For this part of the work we calculated the elastic constant C33 and lattice parameter a of 7 crystals of space group P-4m2 that contain lead, using PET-OMAD-S as implemented in UPET, and the results are collected in the table below.

| crystal | C33 (GPa) | a (Å) |
|---|---|---|
| GeSnPb2 | 50 | 4.606 |
| Ge6SnPb5 | 53 | 4.447 |
| Ge2SnPb | 59 | 4.399 |
| TaGe2Pb | 62 | 4.344 |
| GePb4C3 | 93 | 3.843 |
| Si5Ge6Pb | 99 | 3.981 |
| GePbC2 | 217 | 3.443 |

On the whole, crystals with a larger lattice parameter a tend to have a lower elastic constant C33, although the trend is not without exceptions. Against this trend, Si5Ge6Pb combines a larger lattice parameter a than GePb4C3 (3.981 Å versus 3.843 Å) with an elastic constant C33 that is higher (99 GPa versus 93 GPa). Among these crystals, GePbC2 has the highest elastic constant C33, at 217 GPa, while GeSnPb2 has the lowest, at 50 GPa.